Table of density of states near the Fermi level and maximum atomic spin moment for vanadium-doped crystals

This table gives the density of states near the Fermi level and maximum atomic spin moment of 11 vanadium-doped crystals as calculated with r2SCAN in the unnamed plane-wave code.

```
crystal     crystal structure                     defect  DOS within 0.4 eV of the Fermi level (states/eV per atom)  max. spin moment of an atom (μB)
ZrCo2Si2               I4/mmm  V-doped, cell of 25 atoms                                                      0.504                             2.111
TaNb2Co3               P4/mmm  V-doped, cell of 24 atoms                                                      0.491                             1.678
Au5Sn                     R32  V-doped, cell of 24 atoms                                                      0.364                             2.800
NbAu2                  P6/mmm  V-doped, cell of 27 atoms                                                      0.401                             2.288
Cu                        fcc  V-doped, cell of 27 atoms                                                      0.363                             2.125
TiPt3                P6_3/mmc  V-doped, cell of 32 atoms                                                      0.547                             1.764
TaNb3Se8                 P2/m  V-doped, cell of 24 atoms                                                      0.490                             2.022
IrO2                 P4_2/mnm  V-doped, cell of 24 atoms                                                      0.427                             1.018
In                     I4/mmm  V-doped, cell of 32 atoms                                                      0.450                             3.163
ZrHf3Ti2N6               C2/m  V-doped, cell of 24 atoms                                                      0.338                             1.711
ZrTi2N3                I4/mmm  V-doped, cell of 30 atoms                                                      0.383                             1.554
```

The highest density of states near the Fermi level in this set belongs to V-doped TiPt3 (0.547 states/eV per atom) and the lowest to V-doped ZrHf3Ti2N6 (0.338 states/eV per atom). Sorting by maximum atomic spin moment does not put the density of states near the Fermi level values into any recognisable order. Close agreement in maximum atomic spin moment between V-doped TaNb2Co3 and V-doped ZrHf3Ti2N6, at 1.678 μB and 1.711 μB, is not matched in density of states near the Fermi level, which comes to 0.491 states/eV per atom and 0.338 states/eV per atom respectively.